Table of Fermi velocity and density of states near the Fermi level for crystals that contain copper

This table holds calculated Fermi velocity and density of states near the Fermi level for 8 crystals that contain copper. The method is MS2, the program GPAW. All structures had first been relaxed, using r2SCAN.

```
crystal                mean Fermi velocity (×10⁵ m/s)  DOS within 0.2 eV of the Fermi level (states/eV per atom)
Ta3Cu (Cu3Au type)                              3.695                                                       1.13
CuPd2 (I4/mmm)                                  3.371                                                       1.12
CoCuSn2 (P-3m1)                                 5.966                                                       0.58
Cu3Ir (Cmmm)                                    5.085                                                       0.56
Ti2Cu (I4/mmm)                                  3.499                                                       0.48
ZrCuHg2 (F-43m)                                 5.908                                                       0.40
InCuAu (half-Heusler)                          10.973                                                       0.40
CuAu2 (I4/mmm)                                 10.429                                                       0.31
```

A higher Fermi velocity tends to go with a lower density of states near the Fermi level. Exceptions exist. For CoCuSn2, the Fermi velocity is 5.966 ×10⁵ m/s and the density of states near the Fermi level 0.58 states/eV per atom, for Ti2Cu they are 3.499 ×10⁵ m/s and 0.48 states/eV per atom, so the Fermi velocity of CoCuSn2 is higher while its density of states near the Fermi level is higher. The density of states near the Fermi level is highest for Ta3Cu and lowest for CuAu2, at 1.13 states/eV per atom and 0.31 states/eV per atom.